For 12 crystals of space group P4/mmm, the elastic constant C11, Poisson's ratio and Young's modulus were calculated with EAM in LAMMPS 22 Jul 2025. The values are collected in the following table.

| crystal | C11 (GPa) | Poisson's ratio | Young's modulus (GPa) |
|---|---|---|---|
| Ti4NiCu5 | 123.16 | 0.3674 | 91.1 |
| Ag3Au | 173.56 | 0.3674 | 88.2 |
| Fe4Ni3Pt | 174.55 | 0.3583 | 130.9 |
| Fe3Co2Ni | 191.35 | 0.3413 | 158.2 |
| Fe4Co5Ni | 203.24 | 0.3503 | 161.1 |
| AlNi6Pt | 206.60 | 0.3378 | 156.1 |
| FeNiPd2 | 210.68 | 0.3635 | 137.7 |
| Ni3Pd | 259.33 | 0.3283 | 159.8 |
| FePd | 268.02 | 0.3567 | 150.6 |
| FeNiPt2 | 272.11 | 0.3806 | 151.7 |
| FePt2Mo | 316.98 | 0.3880 | 134.9 |
| TiTaMo6 | 377.14 | 0.3031 | 275.3 |

The Poisson's ratio and the Young's modulus tend to move in opposite directions: where the Poisson's ratio is higher, the Young's modulus is mostly lower. The comparison of FeNiPt2 with Fe4Ni3Pt departs from the trend: the Poisson's ratio is 0.3806 for FeNiPt2 and 0.3583 for Fe4Ni3Pt, but the Young's modulus is 151.7 GPa and 130.9 GPa, so FeNiPt2 has the higher value. Another counterexample is given by FePt2Mo and Ag3Au. With 0.3880, the Poisson's ratio of FePt2Mo is higher than the 0.3674 of Ag3Au, whereas the Young's modulus of FePt2Mo, 134.9 GPa, is higher than that of Ag3Au, 88.2 GPa. The Poisson's ratio ranges from 0.3031 for TiTaMo6 to 0.3880 for FePt2Mo. Of the crystals in the table, 7 contain iron. Their mean Poisson's ratio is 0.3627, against 0.3408 for the others.